## Band gaps of crystals of space group R3

The band gaps below are computed values. We got them with PBE in FLEUR, for 12 crystals of space group R3. Before these runs, the structures had already been relaxed, using LDA. The mean atomic mass isn't a calculated result. It follows straight from the formula.

```
crystal     band gap (eV)  mean atomic mass (u)
Co3NiSi4            0.000                  43.5
Ni4Si3Ge            0.000                  49.0
Co4Si3Ge            0.000                  49.1
Mn3FeSi4            0.000                  41.6
AlGa2InS6           1.156                  47.4
Ga3InO6             2.445                  42.0
LaScAlBiO6          3.034                  51.6
Al2GaInO6           3.407                  33.5
ScAlGaInO6          3.409                  35.2
YSc2InO6            3.876                  39.0
Mg2SiGeO6           5.032                  24.5
Al3GaO6             5.223                  24.7
```

Mn3FeSi4 and Ga3InO6 have nearly equal mean atomic masses, 41.6 u and 42.0 u. Their band gaps differ clearly, 0.000 eV and 2.445 eV. Now compare the mean atomic mass with the band gap. A higher mean atomic mass mostly comes with a smaller band gap. Here's an exception. The mean atomic mass of LaScAlBiO6, 51.6 u, is higher than the 41.6 u of Mn3FeSi4. Even so, the band gap of LaScAlBiO6 is larger: 3.034 eV, where Mn3FeSi4 has 0.000 eV. One thing about PBE: its band gaps are usually smaller than the measured ones.